Here 13 crystals that contain titanium are listed with maximum zone-centre phonon frequency without LO shift and Poisson's ratio. These values were calculated in SevenNet 0.13.0 with SevenNet-0. Some crystals in this set exist only on paper. Calculations of this kind cannot tell which ones can be made.

| crystal | max. phonon at Γ, no LO shift (cm⁻¹) | Poisson's ratio |
|---|---|---|
| Ba2TiPbO6 (P4mm) | 663.7 | 0.241 |
| MgTiO3 (R-3c) | 748.4 | 0.300 |
| ZrHfTi2Si4 (Pm) | 380.1 | 0.305 |
| La2Ti3MnO10 (I-4m2) | 758.2 | 0.311 |
| Hf2TiNbO8 (Pmmm) | 719.9 | 0.333 |
| TiWN (P3m1) | 618.7 | 0.336 |
| La2TiBiO6 (R3) | 579.6 | 0.337 |
| Ti5Cr2N7 (C2/m) | 634.8 | 0.341 |
| ZrTiNbN3 (Imm2) | 461.6 | 0.352 |
| ScTi6Sn6 (P6/mmm) | 216.5 | 0.370 |
| TiMoSi2Ge2 (F222) | 319.4 | 0.370 |
| Ti2Co2SiGe (Pmn2_1) | 378.8 | 0.387 |
| TiAg3 (Cu3Au type) | 205.7 | 0.391 |

Of the crystals in the table, TiAg3 has the highest Poisson's ratio, at 0.391. The lowest Poisson's ratio belongs to Ba2TiPbO6, at 0.241. In most pairs of crystals, the one with the higher maximum zone-centre phonon frequency without LO shift has the lower Poisson's ratio. The tendency fails for Ti5Cr2N7 and ZrHfTi2Si4. The maximum zone-centre phonon frequency without LO shift is 634.8 cm⁻¹ for Ti5Cr2N7 and 380.1 cm⁻¹ for ZrHfTi2Si4. The Poisson's ratio is 0.341 for Ti5Cr2N7 and 0.305 for ZrHfTi2Si4, so that of Ti5Cr2N7 is higher. Crystals that contain oxygen number 5. Their Poisson's ratio averages 0.304. The rest average 0.356.